### Computed band gap and effective electron mass for a set of crystals that contain silicon

For 14 crystals that contain silicon, the band gap and effective electron mass were calculated with PBEsol in SIESTA 5.4.2, and the table gathers the results. The atomic positions and cell shapes were taken from LDA relaxations done beforehand. Unlike the other columns, the mean atomic mass comes straight from the formula rather than from the calculations.

```
crystal,structure,band gap (eV),electron mass (mₑ),mean atomic mass (u)
Si9Ge,R3m,0.416,0.26,32.54
ZrSi7C8,P3m1,0.807,1.00,23.99
HfSi7C8,P3m1,0.871,1.11,29.45
HfSi2GeSn2N8,Pm,1.742,0.32,46.91
SiGeSn2O8,I-4,1.767,0.22,38.84
Zr3Si3N8,R3,2.399,1.13,33.57
Hf3Si3N8,R3,2.711,1.02,52.27
YTaSi2O8,I-4m2,3.440,1.72,37.83
LuTaSi2O8,I-4m2,3.521,1.67,45.01
HfSiSnO6,P2,3.581,0.82,46.81
ScTaSi2O8,I-4m2,3.649,1.54,34.17
TaAlSi2O8,I-4m2,3.825,1.15,32.67
Hf2SiGeO8,I-4,4.491,1.17,48.81
LaY2ScSi4O14,C2,4.688,2.27,31.73
```

SiGeSn2O8 has the smallest effective electron mass in the set, 0.22 mₑ, while that of LaY2ScSi4O14 is the largest, at 2.27 mₑ. Where the effective electron mass is larger, the band gap is usually larger too. The rule does not hold for every pair. Zr3Si3N8 has a larger effective electron mass than HfSiSnO6 (1.13 mₑ against 0.82 mₑ), yet a smaller band gap (2.399 eV against 3.581 eV). Splitting the table helps: the 4 entries that contain germanium average 0.49 mₑ in effective electron mass, the remaining ones 1.34 mₑ.

Band gaps calculated with PBEsol are usually smaller than measured ones.